The table below lists minimum direct gap and ionisation energy for 11 films with (11-20) faces, all calculated with LDA in SIESTA 5.4.2. The structures used here had already been relaxed with r2SCAN.

| crystal | crystal structure | film | minimum direct gap (eV) | ionisation energy (eV) |
|---|---|---|---|---|
| ScInN2(11-20) | R-3m | 14.8 Å | 0.6 | 4.34 |
| Zr2HfS6(11-20) | P-3m1 | 9.4 Å | 0.4 | 5.24 |
| GaAlAs2(11-20) | R3m | 8.0 Å | 1.5 | 5.27 |
| CdHg2Te3(11-20) | P3m1 | 9.2 Å | 1.0 | 5.32 |
| MgHgTe2(11-20) | R3m | 6.9 Å | 1.5 | 5.45 |
| AlGaPN(11-20) | P3m1 | 5.2 Å | 1.2 | 5.49 |
| MgZnCd3Te5(11-20) | R3m | 4.5 Å | 2.4 | 5.66 |
| YH2Cl(11-20) | P6/mmm | 3.8 Å | 2.3 | 6.03 |
| CdHgSeS(11-20) | P3m1 | 8.5 Å | 1.3 | 6.03 |
| InGaZnO4(11-20) | R3m | 8.2 Å | 1.6 | 6.37 |
| PbClF(11-20) | P6_3/mmc | 4.3 Å | 3.9 | 6.97 |

Of all entries, PbClF(11-20) has the highest ionisation energy, at 6.97 eV, and ScInN2(11-20) the lowest, at 4.34 eV. On the whole, the ionisation energy follows the minimum direct gap: a crystal with a larger minimum direct gap usually has a higher ionisation energy. Look at GaAlAs2(11-20) and AlGaPN(11-20) to see that the rule is not strict: GaAlAs2(11-20) has a larger minimum direct gap (1.5 eV against 1.2 eV), but a lower ionisation energy (5.27 eV against 5.49 eV).